**Oxygen vacancies: defect formation energy and outward shift of the neighbours**

The values in the table are computed ones: the defect formation energy and outward shift of the neighbours of 8 oxygen vacancies, from MACE-MPA-0 runs in MACE 0.3.16.

| crystal | crystal structure | defect | defect formation energy (eV) | mean outward shift of neighbours (Å) |
|---|---|---|---|---|
| ZnCuO2 | P3m1 | O vacancy (site 1 of 6), cell of 47 atoms | 1.7 | 0.45 |
| Al2Ga2SiO8 | C2/m | O vacancy (next to 1 Al and 2 Si), cell of 38 atoms | 6.2 | 0.22 |
| Y2TeO2 | I4/mmm | O vacancy, cell of 24 atoms | 6.2 | 0.18 |
| Hf2GeSnO8 | Immm | O vacancy (next to 1 Ge, 1 Hf and 1 Sn), cell of 35 atoms | 4.2 | 0.13 |
| Mg4Zn3O7 | C2/m | O vacancy (site 4 of 4), cell of 55 atoms | 5.6 | -0.07 |
| Zn4CdO5 | R3m | O vacancy (site 4 of 5), cell of 29 atoms | 4.3 | -0.18 |
| MgZnO2 | Cm | O vacancy (site 3 of 6), cell of 35 atoms | 4.7 | -0.21 |
| Si2GeO6 | C2 | O vacancy (site 3 of 3), cell of 35 atoms | 5.9 | -0.28 |

Knowing the defect formation energy of a crystal in this table tells you little about its outward shift of the neighbours. Sorted from the largest outward shift of the neighbours to the smallest outward shift of the neighbours, the list starts with the O vacancy in ZnCuO2 at 0.45 Å and ends with the O vacancy in Si2GeO6 at -0.28 Å.

These are neutral defects. Their energies are taken relative to the pure elements, with which atoms are exchanged.